### Calculated ionisation energy, minimum direct gap and mean nearest-neighbour distance of films that contain lithium

In the table below are the ionisation energy, minimum direct gap and mean nearest-neighbour distance of 11 films that contain lithium. These values were not taken from elsewhere but calculated by us with PBEsol in VASP.

```json
[
  {"crystal": "LiF(001)", "crystal structure": "rock salt", "film": "16.0 Å", "ionisation energy (eV)": 7.67, "minimum direct gap (eV)": 7.1, "mean nearest-neighbour distance (Å)": 1.99},
  {"crystal": "LiI(001)", "crystal structure": "–", "film": "15 Å, Li at the surface", "ionisation energy (eV)": 5.98, "minimum direct gap (eV)": 4.3, "mean nearest-neighbour distance (Å)": 2.88},
  {"crystal": "Li4SiGeO6(010)", "crystal structure": "Cm", "film": "4.7 Å", "ionisation energy (eV)": 5.93, "minimum direct gap (eV)": 4.1, "mean nearest-neighbour distance (Å)": 1.74},
  {"crystal": "Li2S(110)", "crystal structure": "antifluorite", "film": "4.0 Å", "ionisation energy (eV)": 5.23, "minimum direct gap (eV)": 3.5, "mean nearest-neighbour distance (Å)": 2.36},
  {"crystal": "LiInF4(010)", "crystal structure": "Pbcn", "film": "17.6 Å", "ionisation energy (eV)": 9.32, "minimum direct gap (eV)": 3.2, "mean nearest-neighbour distance (Å)": 1.97},
  {"crystal": "Li2O(111)", "crystal structure": "–", "film": "13 Å, Li at the surface", "ionisation energy (eV)": 3.93, "minimum direct gap (eV)": 3.0, "mean nearest-neighbour distance (Å)": 1.98},
  {"crystal": "Li2In2SeS3(11-20)", "crystal structure": "–", "film": "8 Å, Se at the surface", "ionisation energy (eV)": 6.24, "minimum direct gap (eV)": 2.3, "mean nearest-neighbour distance (Å)": 2.48},
  {"crystal": "Li2ZnGeO4(010)", "crystal structure": "C2/m", "film": "7.3 Å", "ionisation energy (eV)": 5.85, "minimum direct gap (eV)": 2.3, "mean nearest-neighbour distance (Å)": 1.90},
  {"crystal": "LiInTe2(11-20)", "crystal structure": "P3m1", "film": "4.5 Å", "ionisation energy (eV)": 5.81, "minimum direct gap (eV)": 2.2, "mean nearest-neighbour distance (Å)": 2.68},
  {"crystal": "LiAgCl2(10-10)", "crystal structure": "R-3m", "film": "4.3 Å", "ionisation energy (eV)": 5.27, "minimum direct gap (eV)": 1.5, "mean nearest-neighbour distance (Å)": 2.43},
  {"crystal": "LiAuF6(10-10)", "crystal structure": "R-3", "film": "4.3 Å", "ionisation energy (eV)": 7.89, "minimum direct gap (eV)": 0.4, "mean nearest-neighbour distance (Å)": 1.83}
]
```

Among these crystals, LiInF4(010) has the highest ionisation energy, at 9.32 eV, while Li2O(111) has the lowest, at 3.93 eV. The ionisation energy and the mean nearest-neighbour distance do not appear to be connected in any clear way for these crystals. If we group together the 3 crystals that contain fluorine, their mean ionisation energy comes to 8.29 eV, while the other crystals average 5.53 eV. Li2ZnGeO4(010) and LiInTe2(11-20) have almost the same ionisation energy (5.85 eV and 5.81 eV), yet their mean nearest-neighbour distance differs clearly, at 1.90 Å and 2.68 Å.